Elastic constant C33, maximum zone-centre phonon frequency without LO shift, elastic constant C44 and minimum direct gap of crystals that contain lead

Each row of the table belongs to one of 13 crystals that contain lead and gives elastic constant C33, maximum zone-centre phonon frequency without LO shift, elastic constant C44 and minimum direct gap, calculated with PBEsol in VASP 6.6.1.

```
crystal     structure  C33 (GPa)  max. phonon at Γ, no LO shift (cm⁻¹)  C44 (GPa)  minimum direct gap (eV)
LaAlPbO4         I4mm        223                                   643      46.75                      2.3
Cs2Pb2O3         R-3m         38                                   614       7.67                      1.2
Zr2HfPb3O9       P3m1        190                                   783      48.39                      3.0
MoPbO4         I4_1/a         96                                   860      25.86                      2.7
Ge2PbC3          P3m1        351                                   748      88.92                      0.7
PbClF          P4/nmm         72                                   288      20.79                      3.4
Pb3Te2Se        P-3m1         68                                   130      46.09                      0.5
ScPb2SbO6      P4/mmm        295                                   788      78.68                      2.2
GePbC2          P-4m2        223                                   632     116.23                      0.4
BaZr2PbO6      P4/mmm        325                                   740      70.41                      3.4
Pb3TeSeS         P3m1         74                                   189      47.66                      0.4
TiPbBi2O6          R3         70                                   604      23.10                      2.3
Pb2TeS           R-3m         72                                   170      47.36                      0.4
```

The elastic constant C44 is highest for GePbC2 (116.23 GPa) and lowest for Cs2Pb2O3 (7.67 GPa). On the whole, the crystals with a higher elastic constant C33 are also those with a higher elastic constant C44, with some exceptions. Against the trend, the elastic constant C44 of MoPbO4 (25.86 GPa) is lower than that of Pb2TeS (47.36 GPa), even though the elastic constant C33 of MoPbO4 is higher, 96 GPa against 72 GPa.